For 12 crystals that contain silicon, the effective hole mass and band gap were calculated with RPBE. The calculations were run in SIESTA, and the results are collected in the table. Prior to these calculations, the structures were relaxed with PBE. Unlike the other columns, the mean atomic mass follows directly from the formula. Calculations of this kind do not show whether all of these crystals can be made. Some of them exist only on paper.

```
crystal    structure  hole mass (mₑ)  mean atomic mass (u)  band gap (eV)
Si7Ge3           R3m             0.2                    41          0.655
Si7Ge3            Cm             0.2                    41          0.534
Si3Ge             Cm             0.3                    39          0.415
ZnSiN2          P3m1             0.6                    30          0.700
Si3Ge3N8        R-3m             0.8                    30          2.561
LaTaSi2O8        I-4             1.3                    42          3.038
Zr2HfSiO8       Pmm2             1.4                    43          1.561
Si3N4           P31c             1.4                    20          4.654
ScTaSi2O8        I-4             1.6                    34          3.475
YTaSi2O8         I-4             1.6                    38          3.331
MgSiO3           R3c             1.9                    20          5.012
ScNbSi2O8      I-4m2             2.5                    27          2.787
```

Among the listed crystals, 4 contain germanium. Their mean effective hole mass is 0.4 mₑ, against 1.5 mₑ for the others. A tendency can be seen for the band gap to be larger in crystals whose effective hole mass is larger. An exception is found for ScNbSi2O8 and Si3N4: the effective hole mass of ScNbSi2O8 is larger (2.5 mₑ against 1.4 mₑ), yet its band gap is smaller (2.787 eV against 4.654 eV).